This table contains calculated net spin moments per atom for 18 crystals of space group P6_3/mmc. Method: LDA. Code: FLEUR MaX-R8.1. Before the calculations reported here, each structure was relaxed using PBEsol. Mean atomic mass: computed from the formula, independent of the calculations.

```
crystal	mean atomic mass (u)	net moment per atom (μB)
Mn3Sn	70.88	1.07
CsNiCl3	59.59	0.40
MnFeSn	76.50	1.24
NiAgO2	49.64	0.10
LaCrGe3	81.76	0.23
CoNiSi	48.57	0.00
GdZnTl	142.34	2.41
Cr4AlN3	34.62	0.63
CrNiGe	61.11	0.53
CsCuCl3	60.56	0.00
CoNi3	58.75	0.88
Ni	58.69	0.59
Ni2Pd	74.60	0.45
Fe3Sn	71.56	1.55
MnOsSn	121.29	0.95
EuAgSb	127.20	2.32
MnCoGe	62.17	0.87
GdScIn	105.68	2.48
```

A larger net spin moment per atom mostly goes with a higher mean atomic mass in these crystals. The trend does not hold for CoNi3 relative to LaCrGe3: net spin moment per atom 0.88 μB against 0.23 μB, mean atomic mass 58.75 u against 81.76 u. The crystal with the larger net spin moment per atom thus has the lower mean atomic mass. Another exception concerns Cr4AlN3 and CsCuCl3. Although Cr4AlN3 has a larger net spin moment per atom than CsCuCl3 (0.63 μB against 0.00 μB), its mean atomic mass is lower: 34.62 u against 60.56 u. For the 7 members that contain nickel, the mean net spin moment per atom is 0.42 μB. For all other members it is 1.25 μB.